**Computed density of states near the Fermi level and work function for films that contain tantalum**

We ran PBE in CP2K 2026.2 on 9 films that contain tantalum. What came out is the density of states near the Fermi level and work function you see in the table. Before these runs, the structures had already been relaxed, using PBEsol.

```
crystal            crystal structure                    film  DOS within 0.2 eV of the Fermi level (states/eV per atom)  work function (eV)
TaNbSe8(100)                    P422                  17.7 Å                                                      0.281                 5.3
HfTaC2(10-10)                   R-3m                   3.7 Å                                                      0.332                 3.2
Ta4GaSe8(001)                  F-43m                  15.5 Å                                                      0.368                 4.6
TaWSi4(100)                     C2/m                  16.0 Å                                                      0.408                 4.4
Ta3V2C5(001)                    Immm                  23.0 Å                                                      0.523                 4.2
HfTa2Nb3C3(11-20)                  –  9 Å, Hf at the surface                                                      0.533                 3.2
TiTaC(110)                      Imma                   8.7 Å                                                      0.631                 4.0
TaNbN(100)                    P4/nmm                   4.7 Å                                                      0.778                 3.8
TaCo3(0001)                     R-3m                  10.3 Å                                                      1.478                 4.8
```

Sort by the work function and look at the density of states near the Fermi level. It jumps around. No clear relation. There are 4 crystals here that contain carbon. On average their work function is 3.7 eV, against 4.6 eV for the remaining ones.